The table lists work function, density of states near the Fermi level and surface energy for 8 films that contain platinum. All values were calculated with PBEsol in GPAW.

```
crystal          crystal structure    film  work function (eV)  DOS within 0.2 eV of the Fermi level (states/eV per atom)  surface energy (J/m²)
SrZnGaPt(11-20)                R3m   6.5 Å                 2.9                                                       0.39                    0.9
Al2CdPt(10-10)               P-3m1   3.6 Å                 3.5                                                       0.60                    1.1
LiTiFePt(110)                F-43m   8.3 Å                 3.7                                                       0.91                    1.8
Pd5PtGe3(010)                 Amm2  17.3 Å                 4.8                                                       0.27                    1.5
Pt2SiGe(100)                  Pmma   9.8 Å                 4.8                                                       0.19                    0.8
FePt(11-20)                   R-3m   8.1 Å                 4.8                                                       0.90                    2.3
CoPt(11-20)                   R-3m   5.3 Å                 5.0                                                       1.26                    2.4
Pd2Pt3(100)                   C2/m   4.0 Å                 5.2                                                       1.53                    1.9
```

For surface energy, the top value is 2.4 J/m², for CoPt(11-20). The bottom value is 0.8 J/m², for Pt2SiGe(100). A higher density of states near the Fermi level mostly goes with a higher surface energy in this table. Compare SrZnGaPt(11-20) with Pd5PtGe3(010). SrZnGaPt(11-20) has the higher density of states near the Fermi level (0.39 states/eV per atom against 0.27 states/eV per atom), but its surface energy is lower (0.9 J/m² against 1.5 J/m²).